The table lists transverse speed of sound, formation energy, minimum optical phonon frequency and mean nearest-neighbour distance for 8 crystals of space group P4/mmm, calculated with PET-OMat-S in UPET.

```
crystal	transverse speed of sound (km/s)	formation energy (eV/atom)	min. optical phonon at Γ (cm⁻¹)	mean nearest-neighbour distance (Å)
LaInN2	2.859	-0.447	-207.27	2.488
NaLaAsI	2.111	-1.259	-28.07	3.095
CoCuSn4	1.739	-0.024	46.03	2.724
Al5Co4Pt	3.433	-0.667	59.36	2.496
Fe5Co3Ni2	2.761	-0.008	77.18	2.460
TaVCo2	2.454	-0.136	112.53	2.507
ScAl2GaN4	5.700	-1.035	128.20	2.054
AlCu2Mo	3.063	-0.003	151.44	2.571
```

Crystals with a larger mean nearest-neighbour distance mostly have a lower transverse speed of sound. The trend breaks for Al5Co4Pt and Fe5Co3Ni2. Although the mean nearest-neighbour distance of Al5Co4Pt is larger, at 2.496 Å against 2.460 Å, its transverse speed of sound of 3.433 km/s is higher than the 2.761 km/s of Fe5Co3Ni2. Averaged over the 3 crystals that contain aluminium, the transverse speed of sound is 4.065 km/s. The remaining entries average 2.385 km/s. The transverse speed of sound is highest for ScAl2GaN4 at 5.700 km/s and lowest for CoCuSn4 at 1.739 km/s.

Phonon table: negative frequencies stand for imaginary ones. Where they appear, the structure is not stable in this arrangement.